The band gap, electron affinity and ionisation energy tabulated here were calculated for 9 films with (110) faces. The calculations used PBE+D3(BJ) and were run in SIESTA. The crystal structures were relaxed beforehand with PBEsol, a different method from the one used for the values here.

```
crystal         crystal structure                     film  band gap (eV)  electron affinity (eV)  ionisation energy (eV)
In2AsP(110)                 I-42d                    6.3 Å           0.51                   4.454                    4.97
In5Sb3P2(110)                   –   12 Å, P at the surface           0.40                   4.241                    4.64
In5Sb3As2(110)                  –  12 Å, As at the surface           0.55                   3.998                    4.55
MgCdSe2(110)                I-42d                   10.6 Å           2.17                   3.847                    6.01
InSb(110)                       –  12 Å, Sb at the surface           0.70                   3.697                    4.39
In5Bi2Sb3(110)                  –  12 Å, Bi at the surface           0.60                   3.381                    3.98
GaAlN2(110)                P4/mmm                    8.3 Å           1.01                   3.304                    4.32
KNaSe(110)           half-Heusler                    5.2 Å           2.36                   0.968                    3.33
C(110)                    diamond          7.5 Å, H-capped           3.01                   0.302                    3.32
```

Of the crystals listed, MgCdSe2(110) has the highest ionisation energy, at 6.01 eV, and C(110) the lowest ionisation energy, at 3.32 eV. On balance, a higher ionisation energy goes with a larger electron affinity in this set. One departure from the trend involves MgCdSe2(110) and In5Sb3P2(110). The ionisation energy is 6.01 eV for MgCdSe2(110) and 4.64 eV for In5Sb3P2(110), whereas the electron affinity is 3.847 eV and 4.241 eV respectively, so the electron affinity of MgCdSe2(110) is smaller despite its higher ionisation energy.